The following table holds 7 antimony-doped crystals that contain tellurium. For each of them the change in volume per atom and distance to the site's neighbours were calculated with PBE, and the program used was VASP.

```json
[
  {"crystal": "B2TeS2", "crystal structure": "I4_1md", "defect": "Sb-doped, cell of 30 atoms", "change in volume (%)": 3.398, "mean distance to neighbours (Å)": 2.32},
  {"crystal": "Ga7Te10", "crystal structure": "R32", "defect": "Sb-doped, cell of 34 atoms", "change in volume (%)": 1.920, "mean distance to neighbours (Å)": 2.68},
  {"crystal": "Ge2TeS", "crystal structure": "Pm", "defect": "Sb-doped, +0.8% biaxial strain in the (001) plane, cell of 32 atoms", "change in volume (%)": 0.110, "mean distance to neighbours (Å)": 2.65},
  {"crystal": "MgCd2Te3", "crystal structure": "P3m1", "defect": "Sb-doped, cell of 24 atoms", "change in volume (%)": -0.217, "mean distance to neighbours (Å)": 2.82},
  {"crystal": "Cd5HgTe5S", "crystal structure": "P3m1", "defect": "Sb-doped, cell of 36 atoms", "change in volume (%)": -0.235, "mean distance to neighbours (Å)": 2.80},
  {"crystal": "PbTe", "crystal structure": "rock salt", "defect": "Sb-doped, cell of 32 atoms", "change in volume (%)": -0.506, "mean distance to neighbours (Å)": 3.23},
  {"crystal": "Pb2TeSe", "crystal structure": "Pm", "defect": "Sb-doped, cell of 24 atoms", "change in volume (%)": -0.533, "mean distance to neighbours (Å)": 3.05}
]
```

The change in volume per atom is largest for Sb-doped B2TeS2, at 3.398 %, and smallest for Sb-doped Pb2TeSe, at −0.533 %. The change in volume per atom and the distance to the site's neighbours tend to move in opposite directions: crystals with a larger change in volume per atom usually have a smaller distance to the site's neighbours. Sb-doped Ga7Te10 and Sb-doped Ge2TeS go against this. Although Sb-doped Ga7Te10 has the larger change in volume per atom of the two (1.920 % and 0.110 %), its distance to the site's neighbours of 2.68 Å is larger than the 2.65 Å of Sb-doped Ge2TeS.